Outward shift of the neighbours, maximum gap near the Fermi level and defect formation energy of point defects in crystals that contain silver

The table lists the outward shift of the neighbours, maximum gap near the Fermi level and defect formation energy of 12 point defects in crystals that contain silver, calculated with r2SCAN in VASP 6.6.1.

| crystal | crystal structure | defect | mean outward shift of neighbours (Å) | max. gap near the Fermi level (eV) | defect formation energy (eV) |
|---|---|---|---|---|---|
| Cs2AgBiF6 | Fm-3m | Cs vacancy, cell of 29 atoms | 0.10 | 3.359 | 4.455 |
| AgReO4 | I4_1/a | Ag vacancy, cell of 23 atoms | 0.10 | 2.521 | 1.894 |
| Na3AgS2 | Ibam | Ag-on-Na antisite (site 1 of 2), cell of 24 atoms | -0.07 | 2.322 | 1.968 |
| GaCd2AgSe4 | Pmn2_1 | Ag vacancy, cell of 31 atoms | -0.16 | 1.192 | 1.218 |
| NaAgSe | P4/nmm | Ag vacancy, cell of 23 atoms | 0.03 | 0.954 | 0.829 |
| Cu7AgO4 | R-3m | Cu vacancy (site 2 of 3), cell of 23 atoms | 0.14 | 0.883 | 0.777 |
| Cu3AgO2 | R-3m | Ag-on-Cu antisite, cell of 24 atoms | 0.23 | 0.871 | 0.631 |
| InAgSe2 | I-42d | Ag vacancy, cell of 31 atoms | -0.18 | 0.632 | 1.015 |
| ScZrAgSe4 | Imma | Zr vacancy, cell of 27 atoms | 0.02 | 0.489 | 7.648 |
| CdAg2GeTe4 | I-4 | Ge-on-Cd antisite, cell of 32 atoms | 0.01 | 0.366 | 1.776 |
| CuAgS | Cmcm | S-on-Ag antisite, cell of 24 atoms | 0.41 | 0.276 | 0.904 |
| SrAgAs | P6_3/mmc | Ag vacancy, cell of 23 atoms | -0.03 | 0.239 | 0.408 |

Knowing the defect formation energy of a crystal in this table tells little about its outward shift of the neighbours. The 3 crystals that contain copper have a mean outward shift of the neighbours of 0.26 Å, the others a mean of -0.02 Å. The defects carry no charge. Atoms removed or added are exchanged with the pure elements.